## Crystals that contain lithium: calculated band gaps

We calculated the band gaps of 7 crystals that contain lithium at the rMGGAC level with VASP. The values are listed in the table below. All calculations used structures that had been relaxed beforehand with r2SCAN. We note that the mean atomic mass follows from the composition and was not computed.

<table>
<tr><th>crystal</th><th>structure</th><th>band gap (eV)</th><th>mean atomic mass (u)</th></tr>
<tr><td>Li2YSbSe4</td><td>P2/m</td><td>1.777</td><td>67.6</td></tr>
<tr><td>Li2YSbTeSe3</td><td>Pm</td><td>1.585</td><td>73.6</td></tr>
<tr><td>Li2YSbTe2Se2</td><td>P2/m</td><td>1.227</td><td>79.7</td></tr>
<tr><td>Li2YSbTe3Se</td><td>Pm</td><td>1.322</td><td>85.8</td></tr>
<tr><td>Li2YSbTe4</td><td>P2/m</td><td>1.471</td><td>91.9</td></tr>
<tr><td>LiPt8</td><td>I4/mmm</td><td>0.000</td><td>174.2</td></tr>
<tr><td>LiAu8</td><td>I4/mmm</td><td>0.000</td><td>175.9</td></tr>
</table>

- Crystals with a larger band gap generally have a lower mean atomic mass, although the trend is not without exceptions.
- A comparison of Li2YSbTe4 and Li2YSbTe2Se2 runs against this tendency. Li2YSbTe4 has the larger band gap of the two (1.471 eV against 1.227 eV), while its mean atomic mass (91.9 u) is higher than that of Li2YSbTe2Se2 (79.7 u).
- Taking the 4 entries that contain selenium separately, we obtain a mean band gap of 1.478 eV, against 0.490 eV for the rest of the table.

The calculations say nothing about whether all of these crystals can be made. Some of them have so far been described only on paper.